Below are the elastic constant C33, formation energy and elastic constant C44 of 15 crystals of space group P3m1. They come from PET-OMAD-S calculations in UPET 0.3.1.

| crystal | C33 (GPa) | formation energy (eV/atom) | C44 (GPa) |
|---|---|---|---|
| HfTa4WC6 | 450.8 | -0.617 | 209.9 |
| TiNb2CN2 | 417.5 | -1.216 | 171.6 |
| Zr3Hf3Al6C10 | 350.4 | -0.613 | 167.9 |
| In6PN5 | 196.6 | 0.033 | 36.7 |
| In2BP3 | 187.3 | 0.105 | 29.4 |
| GaInSbN | 130.8 | 0.103 | 12.0 |
| AlIn5As3P3 | 114.3 | -0.230 | 25.6 |
| BeGeBi2 | 92.2 | 0.284 | 17.3 |
| MgZnCdSe3 | 89.8 | -0.798 | 14.4 |
| MgCdHgS3 | 88.1 | -0.743 | 13.5 |
| Mg2Cd4Se5S | 77.0 | -0.790 | 12.0 |
| Hg6Te3Se2S | 75.3 | -0.141 | 10.5 |
| MgZnCd4Te4Se2 | 72.0 | -0.532 | 13.0 |
| Li2Ga2InAs | 69.6 | -0.257 | 17.1 |
| Mg2Cd4Te3Se3 | 68.9 | -0.635 | 11.3 |

For elastic constant C44, HfTa4WC6 stands at the top with 209.9 GPa. Hg6Te3Se2S stands at the bottom with 10.5 GPa. Elastic constant C33 and elastic constant C44 mostly rise together. A higher elastic constant C33 usually comes with a higher elastic constant C44. Compare GaInSbN with Li2Ga2InAs. The elastic constant C33 of GaInSbN is higher, at 130.8 GPa against 69.6 GPa. But its elastic constant C44 is lower, at 12.0 GPa against 17.1 GPa. The mean elastic constant C44 is 183.1 GPa among the 3 crystals that contain carbon and 17.7 GPa among the remaining ones.